Calculated formation energy, lattice parameter b and lattice parameter a of crystals of space group P2_1/m that contain silicon

This table holds calculated formation energy, lattice parameter b and lattice parameter a for 9 crystals of space group P2_1/m that contain silicon. The calculations used optB88-vdW and were run in SIESTA.

| crystal | formation energy (eV/atom) | b (Å) | a (Å) |
|---|---|---|---|
| HfWSiGe | −0.1308 | 4.21 | 5.02 |
| TiMoSi2 | −0.4104 | 4.04 | 4.89 |
| ZrHfSiGe | −0.7375 | 3.81 | 5.36 |
| HfTaSiGe | −0.3761 | 3.77 | 5.21 |
| HfNbSiGe | −0.4869 | 3.76 | 5.22 |
| HfTiSiGe | −0.6337 | 3.73 | 5.22 |
| Pt2SiGe | −0.4811 | 3.68 | 5.83 |
| Ni2SiGe | −0.3237 | 3.41 | 5.33 |
| CoNiPd2Si4 | −0.3256 | 3.30 | 6.59 |

CoNiPd2Si4 has the largest lattice parameter a in the table, at 6.59 Å. TiMoSi2 has the smallest, at 4.89 Å. In most cases, the crystal with the larger lattice parameter a has the smaller lattice parameter b. ZrHfSiGe and HfTiSiGe go against this tendency. ZrHfSiGe has the larger lattice parameter a of the two (5.36 Å against 5.22 Å). Yet its lattice parameter b is larger: 3.81 Å against 3.73 Å. Mean lattice parameter a: 5.21 Å for the 5 crystals that contain hafnium, 5.66 Å for the rest.

Whether every crystal here can be made is not shown by these calculations. Some are known only on paper.